**Calculated change in volume per atom and maximum atomic spin moment of point defects in crystals that contain lanthanum**

Below, the change in volume per atom and maximum atomic spin moment are listed for 12 point defects in crystals that contain lanthanum. These values were obtained from calculations with PBEsol in the unnamed plane-wave code.

| crystal | crystal structure | defect | change in volume (%) | max. spin moment of an atom (μB) |
|---|---|---|---|---|
| LaNbO4 | I4_1/a | 12.5% Hf | −0.041 | 0.1 |
| LaAsO4 | I4_1/a | Sn-doped, cell of 24 atoms | 3.087 | 0.1 |
| LaYAl2O6 | R32 | Cd-doped, cell of 40 atoms | 4.207 | 0.1 |
| BaLaAlS4 | P2_1/m | Sn-doped, cell of 28 atoms | 2.407 | 0.2 |
| LaN3O6 | R3m | 16.7% C | 0.863 | 0.2 |
| LaGaO3 | R-3c | Hg-doped, cell of 30 atoms | 4.670 | 0.2 |
| LaLuF6 | P2/m | Hf-doped, cell of 32 atoms | −3.274 | 0.3 |
| LaNi5 | P6/mmm | Pd-doped, cell of 36 atoms | 1.092 | 0.4 |
| Ba2LaRuO6 | R-3 | S-doped, cell of 30 atoms | 3.241 | 1.7 |
| LaMn2Ge2 | I4/mmm | In-doped, cell of 25 atoms | 2.314 | 2.1 |
| LiLa2FeO6 | R-3 | 8.33% S | 7.392 | 2.2 |
| La3NbO7 | Pnma | Eu-doped, cell of 44 atoms | −0.483 | 6.1 |

In this table, the maximum atomic spin moment does not follow the change in volume per atom in any clear way.